Films with (001) faces: electron affinity, band gap, ionisation energy and surface energy

Below are the electron affinity, band gap, ionisation energy and surface energy of 9 films with (001) faces. All values were calculated with PBEsol using VASP.

| crystal | crystal structure | film | electron affinity (eV) | band gap (eV) | ionisation energy (eV) | surface energy (J/m²) |
|---|---|---|---|---|---|---|
| Mg2ZnO3(001) | Immm | 17.9 Å | 2.87 | 1.5 | 4.4 | 2.2 |
| TiO2(001) | rutile | 7.4 Å | 4.16 | 1.5 | 5.7 | 1.8 |
| ZrSeO(001) | P2_13 | 11.6 Å | 3.08 | 1.4 | 4.5 | 1.3 |
| CaMgO4(001) | P2_1/c | 10.3 Å | 1.51 | 3.1 | 4.6 | 0.7 |
| Pb4TeSe2S(001) | C2/m | 14.2 Å | 4.30 | 1.0 | 5.3 | 0.5 |
| SrS(001) | rock salt | 17.9 Å | 2.29 | 2.3 | 4.6 | 0.4 |
| Na2S(001) | Pnma | 8.3 Å | 1.89 | 1.9 | 3.8 | 0.4 |
| TiCu4S4(001) | I-42m | 20.9 Å | 4.69 | 0.9 | 5.6 | 0.3 |
| Na3PS4(001) | I-43m | 13.8 Å | 3.34 | 2.4 | 5.7 | 0.3 |

As a rough rule here, the larger the electron affinity, the higher the ionisation energy. Mg2ZnO3(001) and CaMgO4(001) go against this. The electron affinity of Mg2ZnO3(001) is larger (2.87 eV versus 1.51 eV), but its ionisation energy, 4.4 eV, is lower than the 4.6 eV of CaMgO4(001).